For 9 crystals that contain oxygen, the effective hole mass and band gap were calculated with PBEsol using FLEUR, and the table gives the results. The mean atomic mass is not a calculated result but follows from the formula. PBEsol usually gives band gaps below the measured values.

\begin{tabular}{lrrrr}
\hline
crystal & structure & hole mass (mₑ) & mean atomic mass (u) & band gap (eV) \\
\hline
Li2O & antifluorite & 1.3 & 10.0 & 4.869 \\
MgAl2O4 & spinel & 2.8 & 20.3 & 5.217 \\
Mg4ZnCdO6 & P-3m1 & 1.2 & 30.9 & 2.213 \\
Ga2O3 & R-3c & 1.4 & 37.5 & 2.673 \\
Zr2HfTiO8 & C2/m & 2.2 & 44.7 & 2.511 \\
BaSrZr2O6 & Fm-3m & 1.2 & 50.3 & 3.227 \\
Lu2AlGaO6 & R3 & 2.6 & 54.3 & 4.379 \\
BiSbO4 & Cmmm & 0.7 & 65.8 & 0.883 \\
ScBiSeO2 & I4mm & 0.5 & 73.0 & 1.327 \\
\hline
\end{tabular}

The largest effective hole mass in the table belongs to MgAl2O4, at 2.8 mₑ, and the smallest to ScBiSeO2, at 0.5 mₑ. In most pairs, the crystal with the larger band gap also has the larger effective hole mass. Li2O and Zr2HfTiO8 run against this tendency: Li2O has the larger band gap (4.869 eV against 2.511 eV), yet its effective hole mass is smaller, 1.3 mₑ against 2.2 mₑ.